**Computed Fermi velocities for crystals of space group Immm**

This table brings together 8 crystals of space group Immm and their Fermi velocities. The numbers come from PBE calculations run in VASP 6.6.1. All calculations start from crystal structures relaxed with PBEsol. Unlike the other columns, the mean atomic mass needs no calculation: it comes straight from the formula.

| crystal | mean Fermi velocity (×10⁵ m/s) | mean atomic mass (u) |
|---|---|---|
| NiCu2 | 4.81 | 61.9 |
| Ni2Mo | 3.88 | 71.1 |
| PtRu2 | 5.06 | 132.4 |
| TiVSi2 | 4.13 | 38.7 |
| Ni2Pt | 2.73 | 104.2 |
| AlCo2Ir | 2.38 | 84.3 |
| VNi2 | 3.52 | 56.1 |
| AlMo3 | 3.84 | 78.7 |

The mean atomic mass does not follow the Fermi velocity in any obvious way across this set of crystals. No crystal here goes above the Fermi velocity of PtRu2, which is 5.06 ×10⁵ m/s, or below that of AlCo2Ir, which is 2.38 ×10⁵ m/s.